Listed here are the net spin moment per atom, volume per atom and degree of spin polarisation near the Fermi level of 9 crystals that contain cobalt. Each value was computed with PBEsol in VASP 6.6.1.

| crystal | net moment per atom (μB) | volume per atom (Å³) | degree of spin polarisation (%) |
|---|---|---|---|
| Co3Pb2S2 (R-3m) | 0.13 | 16.11 | 41.09 |
| CoNiSn2 (Pmm2) | 0.07 | 15.97 | 45.94 |
| GdCoAgB2 (I-4m2) | 1.55 | 12.52 | 5.71 |
| Co3Pd2 (I4/mmm) | 1.18 | 12.21 | 67.90 |
| Co4NiCu2Pt (P2/m) | 0.93 | 11.37 | 69.26 |
| Mn5Co4Ni (P4/mmm) | 2.06 | 11.25 | 64.02 |
| CoCu5 (P-3m1) | 0.26 | 11.18 | 39.90 |
| Zn2Fe3Co3C2 (P4mm) | 0.52 | 10.19 | 69.32 |
| ZrCo2SnH6 (Amm2) | 0.05 | 8.45 | 7.84 |

The volume per atom and the degree of spin polarisation near the Fermi level show no clear relation here. Co3Pb2S2 has the largest volume per atom in the table, 16.11 Å³. ZrCo2SnH6 has the smallest volume per atom, 8.45 Å³.